### Results for single layers that contain sulfur: band gap, electron affinity and mean nearest-neighbour distance

The following table summarises the band gap, electron affinity and mean nearest-neighbour distance obtained so far for 8 single layers that contain sulfur. Every value comes from a calculation with PBEsol, run in the unnamed plane-wave code.

| crystal | band gap (eV) | electron affinity (eV) | mean nearest-neighbour distance (Å) |
|---|---|---|---|
| TaRhS4 | 0.35 | 5.460 | 2.369 |
| RhSbS4 | 0.22 | 5.507 | 2.407 |
| Ga3Te2S | 1.63 | 3.615 | 2.465 |
| ZrS2 | 1.04 | 5.342 | 2.549 |
| PtS2 | 1.78 | 4.577 | 2.377 |
| WSeS | 1.71 | 3.685 | 2.437 |
| NbRhS4 | 0.21 | 5.586 | 2.369 |
| ZrSnS4 | 0.22 | 6.303 | 2.547 |

In most cases, the crystals whose electron affinity is larger are those whose band gap is smaller. Against this trend, PtS2 combines a larger electron affinity than Ga3Te2S (4.577 eV versus 3.615 eV) with a band gap that is larger (1.78 eV versus 1.63 eV).